The following table contains calculated band gaps for 7 crystals of space group P3m1. The calculations used revTPSS as implemented in VASP 6.6.1. The structures used here had been relaxed previously with a separate method, PBEsol. The mean atomic mass is determined by the formula and requires no calculation.

| crystal | mean atomic mass (u) | band gap (eV) |
|---|---|---|
| Al3AsPN | 33.47 | 0.000 |
| YAlN2 | 35.98 | 1.741 |
| InAlN2 | 42.45 | 0.457 |
| Ga2PN | 46.11 | 0.000 |
| YGa3In2N6 | 50.98 | 0.474 |
| YIn4Sb3N8 | 64.10 | 0.000 |
| In2AsP | 83.88 | 0.317 |

No clear relation between the mean atomic mass and the band gap is apparent in the table. The 3 crystals in the table that contain phosphorus differ in mean band gap from the others: 0.106 eV compared with 0.668 eV.